Calculated band gap and effective electron mass for a set of crystals that contain oxygen

The following table reports calculated values of the band gap and effective electron mass for 10 crystals that contain oxygen, obtained at the WC level in SIESTA. Before these calculations, all structures were relaxed using r2SCAN.

```
crystal     structure  band gap (eV)  electron mass (mₑ)
ZrHf3O8         P-42m          4.328               0.845
LuYScAlO6          R3          4.300               1.951
Ca3WO6            R-3          3.296               1.524
SiGeSnO6           P1          2.976               0.491
ZrHfSn2O8        P422          2.890               0.445
HfSn3O8          C222          2.300               0.313
HfTi3O8          C222          2.223               0.637
Ba2SrTi3O9         Pm          1.970               0.664
CaSn2PbO6       I-42m          1.454               0.392
CdSnO3            R-3          0.990               0.156
```

CdSnO3 has the smallest band gap in the table, 0.990 eV, whereas that of ZrHf3O8, 4.328 eV, is the largest. On the whole, the effective electron mass and the band gap rise together: where the effective electron mass is larger, the band gap is usually larger too. One pair that goes against it is Ba2SrTi3O9 and ZrHfSn2O8. Although Ba2SrTi3O9 has the larger effective electron mass, 0.664 mₑ compared with 0.445 mₑ, its band gap of 1.970 eV is smaller than the 2.890 eV of ZrHfSn2O8. The 5 crystals that contain tin have a mean band gap of 2.122 eV, compared with 3.223 eV for the remainder.